This table collects calculated band gaps for 16 crystals that contain lutetium. The calculations were carried out in GPAW with HSE06@PBE. Before these calculations, the structures were relaxed using a different method, PBEsol. The column for mean atomic mass follows from the formula alone and did not need any calculation.

```
crystal,structure,mean atomic mass (u),band gap (eV)
LuAl2GaO6,C2/m,39.5,5.601
LuYAl2O6,P-3m1,41.4,5.572
LiLuF4,P2/c,43.0,10.083
LiLuF4,I4_1/a,43.0,10.292
LaLuSi2O7,C2,43.8,6.699
Lu2C2O7,C2/m,44.2,6.126
LuAlO3,P6_3/mmc,50.0,5.495
LiLuO2,R-3m,53.5,4.846
NaLuO2,R-3m,57.5,3.338
Na3Lu2YS6,C2/m,58.3,3.304
LuYO3,R-3c,62.4,5.463
LaLuO3,P3m1,72.4,6.091
CsLuHf2O6,Pmm2,76.1,5.665
Lu2Pb2O7,C2/m,79.7,2.577
CsLuS2,R-3m,93.0,3.005
Cs2LuAgI6,Fm-3m,131.0,3.179
```

Of the crystals in the table, LiLuF4 (I4_1/a) has the largest band gap (10.292 eV) and Lu2Pb2O7 has the smallest band gap (2.577 eV). In most cases a higher mean atomic mass goes with a smaller band gap. CsLuHf2O6 goes against this. Its mean atomic mass is higher than that of LiLuO2 (76.1 u against 53.5 u), yet its band gap is larger (5.665 eV against 4.846 eV). LiLuF4 (I4_1/a) (mean atomic mass 43.0 u) and LaLuSi2O7 (mean atomic mass 43.8 u) are nearly identical in mean atomic mass but not in band gap, which is 10.292 eV and 6.699 eV respectively. Taking the 3 crystals that contain lithium on their own gives a mean band gap of 8.407 eV, while the rest of the table averages 4.778 eV.